This table collects calculated change in volume per atom and distance to the site's neighbours for 18 point defects in crystals that contain antimony. All values come from PET-OMAD-S+D3(BJ) calculations carried out in UPET 0.3.1.

<table>
<tr><th>crystal</th><th>crystal structure</th><th>defect</th><th>change in volume (%)</th><th>mean distance to neighbours (Å)</th></tr>
<tr><td>Sb2Te2Se</td><td>R-3m</td><td>Bi-doped, −0.8% biaxial strain in the (0001) plane, cell of 35 atoms</td><td>0.45</td><td>3.034</td></tr>
<tr><td>SbTe</td><td>P-3m1</td><td>4.17% As</td><td>−0.69</td><td>2.924</td></tr>
<tr><td>Sb2Se3</td><td>R-3m</td><td>As-doped, cell of 35 atoms</td><td>−0.80</td><td>2.851</td></tr>
<tr><td>InSb</td><td>I-4m2</td><td>6.25% Sn, +1% biaxial strain in the (001) plane</td><td>0.30</td><td>2.823</td></tr>
<tr><td>In5Sb2As3</td><td>R3m</td><td>6.67% Pb</td><td>1.18</td><td>2.763</td></tr>
<tr><td>BiSbTe3</td><td>R-3m</td><td>As-doped, cell of 30 atoms</td><td>−1.60</td><td>2.755</td></tr>
<tr><td>YPtSb</td><td>half-Heusler</td><td>25% Ge</td><td>−1.72</td><td>2.728</td></tr>
<tr><td>Al5GaSb6</td><td>Cm</td><td>5.56% Te</td><td>0.07</td><td>2.714</td></tr>
<tr><td>LiSbS2</td><td>C2/c</td><td>12.5% Sn, +0.5% biaxial strain in the (100) plane</td><td>−0.17</td><td>2.711</td></tr>
<tr><td>In7SbAs6</td><td>I-4m2</td><td>7.14% Sn</td><td>0.30</td><td>2.696</td></tr>
<tr><td>BiSbTeSe2</td><td>P2/m</td><td>6.25% P</td><td>−1.02</td><td>2.677</td></tr>
<tr><td>ZnGeSb2</td><td>I-42d</td><td>Al-doped, cell of 32 atoms</td><td>0.72</td><td>2.643</td></tr>
<tr><td>RuSb2</td><td>Pnnm</td><td>Ir-doped, −2.4% biaxial strain in the (001) plane, cell of 24 atoms</td><td>0.13</td><td>2.635</td></tr>
<tr><td>Al4Sb2AsP</td><td>P-42m</td><td>Mg-doped, cell of 32 atoms</td><td>0.79</td><td>2.619</td></tr>
<tr><td>Ga3SbAs2</td><td>P3m1</td><td>Se-doped, cell of 24 atoms</td><td>0.94</td><td>2.556</td></tr>
<tr><td>Al6Sb3As2P</td><td>P31m</td><td>16.7% Se</td><td>−1.94</td><td>2.521</td></tr>
<tr><td>Al4SbAs2P</td><td>Pm</td><td>12.5% Ge</td><td>0.35</td><td>2.420</td></tr>
<tr><td>KBi2SbO6</td><td>R3</td><td>As-doped, cell of 40 atoms</td><td>−1.51</td><td>1.893</td></tr>
</table>

The distance to the site's neighbours is largest for Bi-doped Sb2Te2Se and smallest for As-doped KBi2SbO6, the two values being 3.034 Å and 1.893 Å. Across the table, the change in volume per atom does not follow the distance to the site's neighbours in any evident way. A mean distance to the site's neighbours of 2.442 Å is found for the 3 crystals that contain bismuth, and one of 2.709 Å for the remainder. With a distance to the site's neighbours of 2.728 Å, YPtSb with 25% Ge nearly matches LiSbS2 with 12.5% Sn (2.711 Å). Its change in volume per atom of −1.72 %, however, is clearly different from the −0.17 % of LiSbS2 with 12.5% Sn.